# Calculated mean nearest-neighbour distance and energy above the bulk for single layers that contain sulfur

With PBE+D3(BJ) in VASP 6.6.1, we calculate the mean nearest-neighbour distance and energy above the bulk of 9 single layers that contain sulfur and list them below.

\begin{tabular}{lrr}
\hline
crystal & mean nearest-neighbour distance (Å) & energy above the bulk (J/m²) \\
\hline
LiTa2S4 & 2.471 & 0.6 \\
Pt3Se5S & 2.475 & 0.6 \\
Mo3Te2Se3S & 2.526 & 0.5 \\
LuNbS6 & 2.308 & 0.5 \\
LuTaSe2S2 & 2.527 & 0.4 \\
Sb4Te3Se2S & 2.891 & 0.4 \\
ZrSnS4 & 2.560 & 0.4 \\
HfSnSeS3 & 2.570 & 0.3 \\
Sn4Se3S5 & 2.616 & 0.3 \\
\hline
\end{tabular}

On the whole, the crystals with the higher energy above the bulk have the smaller mean nearest-neighbour distance. The tendency fails for Pt3Se5S against LuNbS6: the energy above the bulk of Pt3Se5S is higher (0.6 J/m² versus 0.5 J/m²), and still its mean nearest-neighbour distance is larger (2.475 Å versus 2.308 Å).

Likewise, Sb4Te3Se2S has a higher energy above the bulk than HfSnSeS3 (0.4 J/m² against 0.3 J/m²), and still its mean nearest-neighbour distance of 2.891 Å is larger than the 2.570 Å we compute for HfSnSeS3. We find the largest mean nearest-neighbour distance for Sb4Te3Se2S, at 2.891 Å, and the smallest mean nearest-neighbour distance for LuNbS6, at 2.308 Å.